The table below lists the minimum optical phonon frequency, maximum zone-centre phonon frequency without LO shift, volume per atom and formation energy of 6 crystals of space group Pmn2_1 that contain silicon. All values were calculated with PBEsol in VASP.

```
crystal	min. optical phonon at Γ (cm⁻¹)	max. phonon at Γ, no LO shift (cm⁻¹)	volume per atom (Å³)	formation energy (eV/atom)
NiPdSiGe	100.36	347	13.894	-0.477
NiRuSiGe	102.00	476	13.261	-0.497
FeNiSi2	141.81	497	11.490	-0.584
ScNbSi2	154.78	431	16.128	-0.811
ZrTiSi2	159.89	435	15.924	-0.921
SnSiO4	124.91	863	9.957	-2.159
```

Crystals with a higher maximum zone-centre phonon frequency without LO shift tended to have a smaller volume per atom. An exception to this was ScNbSi2: its maximum zone-centre phonon frequency without LO shift (431 cm⁻¹) was higher than that of NiPdSiGe (347 cm⁻¹), but its volume per atom (16.128 Å³) was larger than that of NiPdSiGe (13.894 Å³). ScNbSi2 had the largest volume per atom of all the crystals, 16.128 Å³, whereas the volume per atom of SnSiO4 was the smallest, 9.957 Å³.